Calculated change in volume per atom and distance to the site's neighbours for lead-doped crystals

For 10 lead-doped crystals, the change in volume per atom and distance to the site's neighbours were calculated with MACE-MPA-0+D3(BJ) in MACE and are given in the table.

```
crystal     crystal structure                      defect  change in volume (%)  mean distance to neighbours (Å)
GaIn3P4                 P-43m  Pb-doped, cell of 32 atoms                 2.498                            2.669
AlPO4                  C222_1  Pb-doped, cell of 24 atoms                12.787                            2.281
BiSb3Te3S3                R3m  Pb-doped, cell of 30 atoms                 0.700                            2.939
Sb2TeSe2                  R3m  Pb-doped, cell of 35 atoms                 0.957                            3.022
Al2GaInO6                  R3  Pb-doped, cell of 40 atoms                 3.727                            2.217
AlGaCu2O4               P-3m1  Pb-doped, cell of 32 atoms                 4.731                            2.177
Al2O3                    C2/m  Pb-doped, cell of 40 atoms                 3.824                            2.094
Bi5SbSe6                 P3m1  Pb-doped, cell of 36 atoms                 0.170                            3.074
GaAgO2                   R-3m  Pb-doped, cell of 28 atoms                 1.333                            2.302
Al2In3As4N                R3m  Pb-doped, cell of 30 atoms                 2.409                            2.715
```

Crystals with a larger change in volume per atom tend to have a smaller distance to the site's neighbours. An exception is Pb-doped AlPO4: its change in volume per atom is larger than that of Pb-doped Al2O3 (12.787 % against 3.824 %), yet its distance to the site's neighbours is larger (2.281 Å against 2.094 Å). A distance to the site's neighbours of 3.074 Å is calculated for Pb-doped Bi5SbSe6, the largest value in the table. The smallest, 2.094 Å, belongs to Pb-doped Al2O3. For the 5 crystals that contain oxygen, the distance to the site's neighbours averages 2.214 Å. The remaining crystals average 2.884 Å.